Computed elastic constant C12, maximum zone-centre phonon frequency without LO shift and elastic constant C11 of crystals of two elements

All values in the following table come from r2SCAN+rVV10 calculations in VASP 6.6.1 and give the elastic constant C12, maximum zone-centre phonon frequency without LO shift and elastic constant C11 of 16 crystals of two elements.

```
crystal               C12 (GPa)  max. phonon at Γ, no LO shift (cm⁻¹)  C11 (GPa)
Hg2Sn (antifluorite)       43.3                                    84      48.17
MgAg (CsCl type)           64.0                                   212      94.47
InAs (wurtzite)            44.7                                   215     101.02
PbF2 (fluorite)            64.0                                   255     116.33
ZrSe2 (CdI2 type)          24.5                                   252     117.79
CdSe (rock salt)           46.8                                    99     129.45
PtTe2 (CdI2 type)          53.0                                   169     163.93
MoSe2 (P6_3/mmc)           46.1                                   354     184.53
MoS2 (P6_3/mmc)            61.2                                   473     232.47
GaN (zinc blende)         154.3                                   547     275.53
ZrAs (rock salt)           36.1                                   232     314.82
BP (P6_3/mmc)             112.6                                   984     420.64
ScN (rock salt)           109.8                                   314     431.35
AlN (P-6m2)               297.0                                   880     439.89
ZrC (rock salt)           107.8                                   411     486.23
BN (P-6m2)                208.6                                  1367     933.60
```

As a rule of thumb for this table, a higher maximum zone-centre phonon frequency without LO shift goes along with a higher elastic constant C11, though not in every case. The tendency does not hold for InAs and CdSe. Although the maximum zone-centre phonon frequency without LO shift of InAs is higher (215 cm⁻¹ against 99 cm⁻¹), its elastic constant C11 is lower than that of CdSe (101.02 GPa against 129.45 GPa).